The following 8 crystals that contain tellurium are shown with band gap and effective electron mass. The calculations used PBE+D3(BJ) and were run in GPAW. Before these calculations, all crystal structures had been relaxed with PBE. The mean atomic mass is not a calculated result. It follows from the formula.

\begin{tabular}{lrrrr}
\hline
crystal & structure & band gap (eV) & mean atomic mass (u) & electron mass (mₑ) \\
\hline
Zn2Be2TeSe3 & Pmm2 & 1.5 & 64.16 & 0.166 \\
Zn2CdHgTe4 & Cm & 0.3 & 119.27 & 0.038 \\
MgZnCdTe3 & P3m1 & 1.0 & 97.48 & 0.099 \\
Cd6TeSe2S3 & P31m & 0.5 & 88.02 & 0.079 \\
Be2Cd2TeSe3 & Pmm2 & 0.8 & 75.92 & 0.127 \\
ZnBe2CdTeSe3 & Pmm2 & 1.0 & 70.04 & 0.143 \\
Mg4Te3Se & P3m1 & 2.0 & 69.87 & 0.203 \\
Zn4Te3Se & P3m1 & 0.6 & 90.41 & 0.088 \\
\hline
\end{tabular}

The effective electron mass ranges from 0.038 mₑ for Zn2CdHgTe4 to 0.203 mₑ for Mg4Te3Se. In general, the larger the effective electron mass, the larger the band gap. This does not hold for Be2Cd2TeSe3 and MgZnCdTe3. Be2Cd2TeSe3 has the larger effective electron mass of the two, 0.127 mₑ against 0.099 mₑ. Its band gap of 0.8 eV is smaller than the 1.0 eV of MgZnCdTe3. Of these crystals, 5 contain cadmium. Their mean effective electron mass is 0.097 mₑ, against 0.152 mₑ for the others.